This table brings together 16 crystals of space group Cm that contain oxygen and reports their band gaps, which we compute with WC in GPAW 26.7.0. A prior relaxation with r2SCAN supplies the crystal structures for these calculations. The formula alone determines the mean atomic mass, so this column is not a calculated result.

```
crystal,band gap (eV),mean atomic mass (u)
K2TaNbO6,2.14,44.80
Y2Sc2ZrHfO10,4.54,43.59
Y3ScZrHfO10,4.34,46.34
Zr2SiGeO8,3.42,34.26
TaNb3N4O4,1.74,48.31
MgZnO2,1.89,30.42
Mg3Zn3Cd2O8,0.60,38.87
Ta3NbN4O4,1.98,62.98
Al2SiGeO7,3.77,24.24
ZrHfTi2O8,2.88,41.12
YSc3ZrHfO10,4.43,40.84
CaNbVO6,2.56,31.10
CuCNO,2.30,26.39
Zr2HfGeO8,3.49,46.80
HfGa2MoO8,1.62,45.16
Sc2Cd3SnO8,1.05,48.13
```

Of all entries, Y2Sc2ZrHfO10 shows the largest band gap (4.54 eV), while Mg3Zn3Cd2O8 shows the smallest (0.60 eV). The mean atomic mass varies from crystal to crystal without any evident link to the band gap. Averaged over the 3 crystals that contain yttrium, the band gap comes to 4.44 eV, compared with 2.26 eV for the rest.